Each row of the table is one of 7 crystals that contain fluorine. The columns give the formation energy, volume per atom and maximum atomic spin moment from PBE+U calculations. VASP was used for all of them.

```
crystal           formation energy (eV/atom)  volume per atom (Å³)  max. spin moment of an atom (μB)
FeCu2O2F (P-3m1)                       -1.05                 10.87                              4.20
VFeO3F (Cmc2_1)                        -2.26                 11.15                              4.27
NaVNiF6 (P4_2nm)                       -2.90                 12.58                              1.88
MnCu5F8 (R-3m)                         -1.64                 13.35                              4.67
GaTl2NiF7 (Imma)                       -2.47                 15.72                              1.85
KFeRuF6 (Imma)                         -2.41                 16.30                              3.79
Cs2KMn3F9 (R3m)                        -2.98                 18.37                              4.66
```

Look at the volume per atom and the formation energy side by side. Where the volume per atom is larger, the formation energy is mostly lower. One exception is KFeRuF6 against NaVNiF6. KFeRuF6 has the larger volume per atom (16.30 Å³ against 12.58 Å³). Yet its formation energy is higher: -2.41 eV/atom against -2.90 eV/atom. The volume per atom is largest for Cs2KMn3F9 (18.37 Å³). It is smallest for FeCu2O2F (10.87 Å³).